Below are elastic constant C33, elastic constant C13 and Young's modulus of 10 crystals that contain nickel. All values were calculated in MACE with MACE-MPA-0.

```
crystal     structure  C33 (GPa)  C13 (GPa)  Young's modulus (GPa)
InNiCuAg       P4/mmm     108.13     103.07                   78.6
Ni3AgBi         P-6m2     205.03      41.83                   42.6
HfNiGe         P4/nmm     223.84     125.15                  178.8
Co3Ni4Sn4        P3m1     237.88      91.40                   98.1
Al4NiPt          I422     246.45      69.00                  139.6
Co2NiRuSi8        R3m     260.96     138.51                  113.2
ZrCoNiSi2       I-4m2     285.23     140.67                  240.0
Ni3Pd           P-6m2     321.44     118.83                  203.2
Ni3Pd2           R-3m     333.24     116.13                  204.1
NiMoSi2        P4/mmm     341.03     207.03                  171.8
```

On the whole, the elastic constant C33 is higher where the Young's modulus is higher. HfNiGe is an exception: its Young's modulus is higher than that of Co2NiRuSi8 (178.8 GPa against 113.2 GPa), yet its elastic constant C33 is lower (223.84 GPa against 260.96 GPa). ZrCoNiSi2 has the highest Young's modulus (240.0 GPa), Ni3AgBi the lowest Young's modulus (42.6 GPa).